## Crystals that contain fluorine compared by band gap and electronic permittivity

The table below lists the band gap and electronic permittivity of 10 crystals that contain fluorine. All values were calculated with r2SCAN in the unnamed plane-wave code.

\begin{tabular}{lrr}
\hline
crystal & band gap (eV) & electronic relative permittivity \\
\hline
PbIF (P4/nmm) & 2.4 & 5.14 \\
Cd3Br4F2 (I4/mmm) & 2.6 & 3.04 \\
Al2TlAgF8 (I4/mmm) & 3.5 & 2.57 \\
In2SiF6 (Fm-3m) & 4.1 & 2.86 \\
K2HF (P4/mmm) & 4.5 & 2.24 \\
InF3 (R-3c) & 5.1 & 2.23 \\
K2TiF6 (P-3m1) & 5.5 & 2.24 \\
RbF (rock salt) & 6.4 & 2.04 \\
ScF3 (R-3c) & 7.0 & 2.12 \\
LaLuF6 (P2/m) & 7.1 & 2.34 \\
\hline
\end{tabular}

The band gap ranges from 2.4 eV for PbIF to 7.1 eV for LaLuF6. Crystals with a larger band gap mostly have a lower electronic permittivity, though this is a tendency and not a strict rule. The trend does not hold for LaLuF6 and InF3. The band gap is 7.1 eV for LaLuF6 and 5.1 eV for InF3, while the electronic permittivity is 2.34 and 2.23 respectively, so the electronic permittivity of LaLuF6 is higher.